Overview of the calculated band gaps of crystals that contain barium

The band gaps reported here for 9 crystals that contain barium are calculated values. They were obtained with FLEUR, using PBEsol. The mean atomic mass is given for reference and is derived from the chemical formula alone.

```
crystal,structure,band gap (eV),mean atomic mass (u)
Ba2ZrSnO6,Fm-3m,4.14,58
BaZr2SnO6,P4/mmm,3.09,53
BaNi2As2,I4/mmm,0.00,81
BaAg2Se2,P-3m1,0.53,102
BaSrCeSnO6,Pmmm,2.36,58
BaTiSe3,P4mm,0.00,84
BaNaRePbO6,F-43m,1.91,65
BaPd2,cubic Laves,0.00,117
BaSn,Cmcm,0.00,128
```

Averaged over the 4 crystals that contain oxygen, the band gap is 2.88 eV. For the other crystals, the average is 0.11 eV. In general, a larger band gap is accompanied by a lower mean atomic mass. Counter to this tendency, the mean atomic mass of BaAg2Se2 (102 u) is higher than that of BaNi2As2 (81 u), even though the band gap of BaAg2Se2 is larger (0.53 eV vs 0.00 eV).